# Cadmium-doped crystals: change in volume per atom and distance to the site's neighbours

For 14 cadmium-doped crystals, the change in volume per atom and distance to the site's neighbours were calculated with PET-OMat-S, using UPET 0.3.1, and are collected in the table that follows.

| crystal | crystal structure | defect | change in volume (%) | mean distance to neighbours (Å) |
|---|---|---|---|---|
| GaInTe2 | I4/mcm | Cd-doped, cell of 32 atoms | -0.214 | 2.870 |
| NaCrO2 | C2/m | Cd-doped, cell of 32 atoms | 0.768 | 2.363 |
| Ga6SbAs5 | P31m | Cd-doped, cell of 36 atoms | 1.009 | 2.632 |
| Ba3In2O5F2 | I4/mmm | Cd-doped, cell of 24 atoms | 1.054 | 2.194 |
| ZnS | R3m | Cd-doped, cell of 36 atoms | 1.457 | 2.526 |
| Zn2NiPd | Pmmm | Cd-doped, cell of 32 atoms | 1.474 | 2.767 |
| AlRu | CsCl type | Cd-doped, cell of 32 atoms | 1.552 | 2.757 |
| ScGaCu2O4 | P-3m1 | Cd-doped, cell of 32 atoms | 1.640 | 2.258 |
| Al5Ni3 | C2/m | Cd-doped, cell of 32 atoms | 1.668 | 2.749 |
| Ga2S3 | P6_1 | Cd-doped, cell of 30 atoms | 1.878 | 2.554 |
| AlAgS2 | I-42d | Cd-doped, cell of 32 atoms | 2.056 | 2.525 |
| GaInO3 | P6_3/mmc | Cd-doped, cell of 30 atoms | 3.663 | 2.213 |
| AuPS4 | I-4 | Cd-doped, cell of 24 atoms | 4.048 | 2.577 |
| Na2TaO3 | C2/m | Cd-doped, cell of 36 atoms | 5.022 | 2.603 |

The largest change in volume per atom in the table belongs to Cd-doped Na2TaO3 (5.022 %), the smallest to Cd-doped GaInTe2 (-0.214 %). For these crystals, knowing the distance to the site's neighbours tells us little about the change in volume per atom. The crystals Cd-doped Ga2S3 and Cd-doped AuPS4 have nearly the same distance to the site's neighbours (2.554 Å and 2.577 Å) but clearly different changes in volume per atom (1.878 % and 4.048 %).